Calculated linear thermal expansion coefficient at 300 K, longitudinal speed of sound, Fermi velocity and Grüneisen parameter for crystals with the fcc structure

The table below gives the linear thermal expansion coefficient at 300 K, longitudinal speed of sound, Fermi velocity and Grüneisen parameter of 9 crystals with the fcc structure, calculated with PBEsol in Quantum ESPRESSO.

| crystal | linear thermal expansion at 300 K (×10⁻⁶/K) | longitudinal speed of sound (km/s) | mean Fermi velocity (×10⁵ m/s) | Grüneisen parameter at 300 K |
|---|---|---|---|---|
| Au | 14.25 | 3.310 | 13.42 | 3.2 |
| Hf | 7.41 | 3.562 | 4.77 | 1.2 |
| Zr | 7.29 | 4.517 | 5.08 | 1.1 |
| Re | 6.38 | 5.542 | 7.41 | 2.7 |
| Ag | 16.48 | 3.933 | 14.19 | 2.4 |
| Ru | 7.52 | 6.962 | 6.91 | 2.6 |
| Rh | 7.64 | 6.507 | 6.20 | 2.3 |
| Ir | 6.10 | 5.601 | 7.99 | 2.4 |
| Ti | 7.76 | 5.867 | 3.56 | 1.1 |

The Fermi velocity runs from 3.56 ×10⁵ m/s for Ti up to 14.19 ×10⁵ m/s for Ag. As a rule, the crystals with a higher Fermi velocity also have a larger Grüneisen parameter, though the rule is not strict. Ag and Re run against this: Ag has the higher Fermi velocity (14.19 ×10⁵ m/s against 7.41 ×10⁵ m/s), yet its Grüneisen parameter is smaller (2.4 against 2.7).